The lattice parameter c, volume per atom and lattice parameter b of 7 crystals of space group Pm that contain silicon were computed with r2SCAN+SOC in the unnamed code. The table collects the results.

```json
[
  {"crystal": "Si5SnAs8", "c (Å)": 10.156, "volume per atom (Å³)": 24.030, "b (Å)": 3.759},
  {"crystal": "ZrHfTi2Si4", "c (Å)": 6.718, "volume per atom (Å³)": 16.021, "b (Å)": 3.707},
  {"crystal": "HfTi2WSi4", "c (Å)": 6.486, "volume per atom (Å³)": 14.980, "b (Å)": 3.696},
  {"crystal": "HfTi2NiSi4", "c (Å)": 6.785, "volume per atom (Å³)": 15.182, "b (Å)": 3.695},
  {"crystal": "HfTi2MoSi4", "c (Å)": 6.519, "volume per atom (Å³)": 15.047, "b (Å)": 3.682},
  {"crystal": "SiGeSnN4", "c (Å)": 8.177, "volume per atom (Å³)": 12.895, "b (Å)": 3.123},
  {"crystal": "Si5SnN8", "c (Å)": 7.854, "volume per atom (Å³)": 11.300, "b (Å)": 2.985}
]
```

We find no clear link between the volume per atom and the lattice parameter c here. The 4 crystals that contain titanium have a mean lattice parameter c of 6.627 Å. The others have a mean of 8.729 Å. The largest lattice parameter c in the table is that of Si5SnAs8, 10.156 Å. The smallest is that of HfTi2WSi4, 6.486 Å.